The table below lists the density and Young's modulus of 15 crystals of two elements, as calculated with PBE in VASP 6.6.1.

\begin{tabular}{lrrr}
\hline
crystal & structure & density (g/cm³) & Young's modulus (GPa) \\
\hline
Ta3C2 & R3m & 14.546 & 346 \\
SiGe & Pmm2 & 3.814 & 134 \\
LiCl & rock salt & 2.068 & 51 \\
AgSn2 & fluorite & 7.274 & 8 \\
InPt3 & Cu3Au type & 17.518 & 174 \\
FeSe & NiAs type & 7.032 & 95 \\
HgTe & wurtzite & 7.380 & 34 \\
Li3Mg2 & C2/m & 1.113 & 31 \\
Al2Co & I4/mmm & 4.848 & 169 \\
IrSi & P2\_13 & 13.485 & 225 \\
AgIr & P4/nmm & 15.496 & 191 \\
RbF & zinc blende & 2.793 & 8 \\
TaAl & WC type & 9.983 & 232 \\
CuPt3 & Cu3Au type & 18.242 & 204 \\
Bi3Sb5 & R3m & 7.568 & 51 \\
\hline
\end{tabular}

The density ranges from 1.113 g/cm³ for Li3Mg2 to 18.242 g/cm³ for CuPt3. A higher density is usually accompanied by a higher Young's modulus in this table. Not every pair follows the trend. AgSn2, whose density is higher than that of LiCl (7.274 g/cm³ versus 2.068 g/cm³), has a Young's modulus of 8 GPa, which is lower than the 51 GPa found for LiCl.

Calculations with PBE usually yield slightly larger volumes than measurement, and correspondingly slightly lower densities.